### Computed electron affinity and minimum direct gap, films that contain oxygen

This data set lists the electron affinity and minimum direct gap of 14 films that contain oxygen. All values were calculated with PBEsol in GPAW.

| crystal | crystal structure | film | electron affinity (eV) | minimum direct gap (eV) |
|---|---|---|---|---|
| SnO2(110) | rutile | 6.7 Å | 6.6 | 1.2 |
| ZnSb2O6(001) | P4_2/mnm | 18.7 Å | 6.4 | 0.7 |
| Pt2GeCO2(010) | Pc | 10.8 Å | 5.7 | 0.7 |
| CdO(110) | zinc blende | 10.7 Å | 5.4 | 0.4 |
| Si5S2O8(10-10) | – | 7 Å, S at the surface | 5.2 | 1.4 |
| AlInO3(11-20) | R3m | 6.5 Å | 4.9 | 1.7 |
| Ge2N2O(110) | Cmc2_1 | 9.8 Å | 4.6 | 2.1 |
| TiGeO4(100) | Imm2 | 7.4 Å | 4.4 | 3.6 |
| Mg10Zn3Sn2O15(100) | – | 13 Å, Sn at the surface | 4.3 | 1.2 |
| CO2(0001) | P3_221 | 6.1 Å | 4.1 | 5.3 |
| CaTiO3(001) | Pnma | 8.0 Å | 3.9 | 2.3 |
| YNbO4(010) | C2/c | 10.9 Å | 3.7 | 3.4 |
| SrHfO3(100) | I4/mcm | 8.6 Å | 2.3 | 3.8 |
| Ta2ZnO6(001) | C2 | 17.5 Å | 2.2 | 3.9 |

Crystals with a larger minimum direct gap generally have a smaller electron affinity, although the pattern is not without exceptions. SnO2(110) and CdO(110) go against this tendency. The minimum direct gap of SnO2(110) is larger (1.2 eV compared with 0.4 eV), but its electron affinity, at 6.6 eV, is larger than the 5.4 eV of CdO(110). The largest electron affinity in the table belongs to SnO2(110) (6.6 eV), and the smallest to Ta2ZnO6(001) (2.2 eV).